## Change in volume per atom, substitution energy and maximum gap near the Fermi level of silver-doped crystals

We calculated the change in volume per atom, substitution energy and maximum gap near the Fermi level of 6 silver-doped crystals. The method was r2SCAN, and the program was VASP.

| crystal | crystal structure | defect | change in volume (%) | substitution energy (eV) | max. gap near the Fermi level (eV) |
|---|---|---|---|---|---|
| CdAs2 | I4_122 | Ag-doped, cell of 24 atoms | −0.61 | 1.2 | 0.6 |
| MgCuO2 | P2_1/m | Ag-doped, cell of 32 atoms | 2.26 | 1.1 | 1.3 |
| Mg2ZnO3 | P-3m1 | Ag-doped, cell of 24 atoms | 3.02 | 3.9 | 1.8 |
| Zn2BeCd3S6 | P3m1 | Ag-doped, cell of 36 atoms | −0.93 | 2.0 | 1.8 |
| Ca2Br3Cl | Pm | Ag-doped, cell of 24 atoms | −1.88 | 6.5 | 4.2 |
| LiBr | wurtzite | Ag-doped, cell of 36 atoms | 1.20 | 2.7 | 4.6 |

The table shows a trend. When the maximum gap near the Fermi level is larger, the substitution energy is mostly higher too. Among the departures from this tendency is Ag-doped MgCuO2. Its maximum gap near the Fermi level of 1.3 eV exceeds the 0.6 eV of Ag-doped CdAs2, whereas its substitution energy (1.1 eV) is lower than the 1.2 eV found for Ag-doped CdAs2. The substitution energy is highest for Ag-doped Ca2Br3Cl (6.5 eV) and lowest for Ag-doped MgCuO2 (1.1 eV). Each defect is neutral, and its energy is for exchange of atoms with the pure elements.